Here are 7 crystals of space group P-4m2 that contain sulfur. The columns show lattice parameter c and band gap. These are calculated values. The method is SCAN, and the program is VASP 6.6.1. The mean atomic mass comes straight from the chemical formula. It is not part of the calculations.

| crystal | mean atomic mass (u) | c (Å) | band gap (eV) |
|---|---|---|---|
| Hg2TeS | 140 | 6.18 | 0.00 |
| Cd2SeS | 84 | 6.00 | 1.16 |
| Zn2TeS | 73 | 5.68 | 1.35 |
| MgZnS2 | 38 | 5.53 | 3.23 |
| Zn2SeS | 60 | 5.52 | 2.14 |
| ZnBeS2 | 35 | 5.17 | 3.50 |
| Be2SeS | 32 | 5.00 | 2.97 |

A higher mean atomic mass mostly goes with a larger lattice parameter c. The link is not strict. An exception is Zn2SeS compared with MgZnS2. Its mean atomic mass is higher: 60 u versus 38 u. Its lattice parameter c is smaller: 5.52 Å versus 5.53 Å. The top value of the lattice parameter c belongs to Hg2TeS: 6.18 Å. The bottom value belongs to Be2SeS: 5.00 Å.